For this report I calculated the minimum direct gaps of 8 crystals of space group P-6m2, using PBE0@PBE in GPAW 26.7.0, and the results are gathered in the table below. The crystal structures had already been relaxed with rev-vdW-DF2 before these calculations were done. The mean atomic mass in the table is not a calculated result, as it follows directly from the chemical formula.

| crystal | minimum direct gap (eV) | mean atomic mass (u) |
|---|---|---|
| CdSnS2 | 1.81 | 73.8 |
| WMo3S8 | 2.76 | 60.7 |
| MgSnSeS | 1.92 | 63.5 |
| MgSnS2 | 1.89 | 51.8 |
| GeSiC2 | 2.97 | 31.2 |
| WMo3Te6Se2 | 1.77 | 116.3 |
| WMo3Se8 | 2.62 | 92.0 |
| GaN | 3.54 | 41.9 |

The minimum direct gap is largest for GaN, at 3.54 eV, and smallest for WMo3Te6Se2, at 1.77 eV. In most cases a higher mean atomic mass goes with a smaller minimum direct gap. WMo3Se8 and MgSnS2 are a case where the tendency fails, since WMo3Se8 has the higher mean atomic mass (92.0 u compared with 51.8 u) but a minimum direct gap that is larger (2.62 eV compared with 1.89 eV). The mean minimum direct gap is 1.87 eV for the 3 crystals that contain tin and 2.73 eV for all the others.